# Calculated values of effective electron masses for crystals of four elements

The table lists the effective electron masses of 17 crystals of four elements, calculated with r2SCAN+rVV10 in VASP. The crystal structures had been relaxed with r2SCAN before these calculations. The mean atomic mass follows from the formula alone and does not depend on the calculations.

```
crystal      structure  electron mass (mₑ)  mean atomic mass (u)
Lu3Y3Ta2O14         C2                1.21                 62.61
MgCdMo2O8           P2                1.77                 38.05
YSc2AlN4            Cm                0.30                 32.73
BaHfAl2O6       P4/mmm                0.57                 46.58
Cs2SiCl3F3        Fmm2                0.55                 50.81
BiSbTe2S            Cm                0.17                123.60
Si4GeSnN8           Pm                0.42                 29.70
HfSi2GeO8         Immm                0.39                 36.27
Rb2LiLuCl6        R-3m                0.89                 56.55
KLaZr2O6         I-42m                4.17                 45.64
Sr2HfSnO6         I4/m                0.39                 56.84
ZrGe2SnO6        Fm-3m                0.31                 45.12
Ba2ZrPbO6        Fm-3m                0.37                 66.91
Si2GeSnO8         Immm                0.33                 31.29
La2YAlO6        P4/mmm                0.66                 48.97
Ca3ZrSn2O9        Cmmm                0.33                 39.52
Ti2NiPtGe2       P-4m2                0.93                 82.46
```

- Values of the effective electron mass lie between 0.17 mₑ, for BiSbTe2S, and 4.17 mₑ, for KLaZr2O6.
- In this table, the mean atomic mass and the effective electron mass vary largely independently of each other.
- Although their mean atomic mass is almost equal, at 45.64 u for KLaZr2O6 and 45.12 u for ZrGe2SnO6, the two differ clearly in effective electron mass: 4.17 mₑ against 0.31 mₑ.